This table gives the surface energy and mean nearest-neighbour distance of 11 films that contain gallium. The figures were calculated, using PET-OMat-S+D3(BJ) within UPET.

| crystal | crystal structure | film | surface energy (J/m²) | mean nearest-neighbour distance (Å) |
|---|---|---|---|---|
| GaAlN2(11-20) | P3m1 | 9.5 Å | 2.39 | 1.87 |
| NbGaC2(10-10) | P6_3mc | 5.9 Å | 1.74 | 1.95 |
| GaIn2P3(100) | I-4m2 | 6.1 Å | 0.89 | 2.46 |
| Ga3As2P(010) | Imm2 | 12.0 Å | 0.83 | 2.39 |
| AlGa2As2N(100) | I-4m2 | 7.6 Å | 0.80 | 2.19 |
| GaAlSb2(11-20) | R3m | 11.0 Å | 0.71 | 2.66 |
| AlGaPN(11-20) | P3m1 | 7.0 Å | 0.70 | 1.97 |
| Ga4InSbAs4(11-20) | R3m | 8.3 Å | 0.68 | 2.50 |
| Ga2In3As5(11-20) | R3m | 4.2 Å | 0.58 | 2.51 |
| GaInAs2(11-20) | P3m1 | 4.1 Å | 0.56 | 2.48 |
| CsGaS2(001) | C2/c | 11.0 Å | 0.50 | 2.56 |

For the mean nearest-neighbour distance, the extremes are GaAlSb2(11-20) (2.66 Å) and GaAlN2(11-20) (1.87 Å), the former being the largest and the latter the smallest. As a general trend, a crystal with a higher surface energy tends to have a smaller mean nearest-neighbour distance. Compare GaAlSb2(11-20) with GaInAs2(11-20). The surface energy is 0.71 J/m² for GaAlSb2(11-20) and 0.56 J/m² for GaInAs2(11-20), so GaAlSb2(11-20) has the higher surface energy, but its mean nearest-neighbour distance is larger: 2.66 Å against 2.48 Å. With surface energies of 0.71 J/m² and 0.70 J/m², GaAlSb2(11-20) and AlGaPN(11-20) are close in this respect, yet the mean nearest-neighbour distance is 2.66 Å for the one and 1.97 Å for the other.